This table collects calculated band gap and volume per atom for 15 crystals that contain tellurium. All values come from PBE+D2 calculations carried out in Quantum ESPRESSO 7.5.

| crystal | structure | band gap (eV) | volume per atom (Å³) |
|---|---|---|---|
| Rb2Te | antifluorite | 1.978 | 50.18 |
| Sc2Ge2Te5 | P-3m1 | 0.564 | 27.83 |
| MoTeS | R3m | 0.393 | 21.16 |
| Co2Te3 | R-3 | 0.000 | 20.57 |
| GeSnTe2 | R-3m | 0.000 | 28.25 |
| MoTeSe | P-3m1 | 0.385 | 22.83 |
| Al4TeSe2S | P3m1 | 0.739 | 25.17 |
| FeTe | NiAs type | 0.000 | 18.28 |
| Mg2TeSe | P4/mmm | 0.731 | 23.49 |
| MgTe | rock salt | 0.445 | 26.20 |
| SbTe | P6_3/mmc | 0.000 | 37.54 |
| Li2Te | antifluorite | 2.462 | 22.25 |
| CoTe2 | CdI2 type | 0.000 | 22.75 |
| Cr2Te3 | R-3 | 0.000 | 24.76 |
| ZrTe2 | CdI2 type | 0.000 | 29.80 |

Of the crystals listed, Rb2Te has the largest volume per atom, at 50.18 Å³, and FeTe the smallest, at 18.28 Å³. The values give no sign of a systematic link between the volume per atom and the band gap.